The table lists the maximum atomic spin moment and density of states near the Fermi level of 8 point defects in crystals that contain selenium. All values were calculated with PBE+D3(BJ) in GPAW 26.7.0.

```
crystal     crystal structure                               defect  max. spin moment of an atom (μB)  DOS within 0.4 eV of the Fermi level (states/eV per atom)
NbWSe2S2                 P3m1           Fe-doped, cell of 24 atoms                              1.53                                                      0.503
VSbSe4                  P-6m2                             6.25% Cl                              0.96                                                      0.529
VTeSe                   P-6m2  Te-on-Se antisite, cell of 24 atoms                              0.83                                                      0.634
TaVSe4                  P-6m2         Ta vacancy, cell of 23 atoms                              0.82                                                      0.521
TiVSe2S2                 P3m1                             12.5% Cl                              0.79                                                      0.470
VSeS                     P3m1                               25% Br                              0.77                                                      0.426
V2Mo2Se3S5               P3m1                             11.1% As                              0.77                                                      0.392
VMoSe2S2                 P3m1          V vacancy, cell of 23 atoms                              0.22                                                      0.286
```

The density of states near the Fermi level was highest for the Te-on-Se antisite in VTeSe and lowest for the V vacancy in VMoSe2S2, with values of 0.634 states/eV per atom and 0.286 states/eV per atom. Where the density of states near the Fermi level was higher, the maximum atomic spin moment was mostly larger too. The Te-on-Se antisite in VTeSe and Fe-doped NbWSe2S2 did not fit this. The density of states near the Fermi level of the Te-on-Se antisite in VTeSe was higher (0.634 states/eV per atom against 0.503 states/eV per atom), but its maximum atomic spin moment, 0.83 μB, was smaller than the 1.53 μB of Fe-doped NbWSe2S2. The 5 crystals that contain sulfur averaged 0.415 states/eV per atom in density of states near the Fermi level, while all other crystals averaged 0.561 states/eV per atom.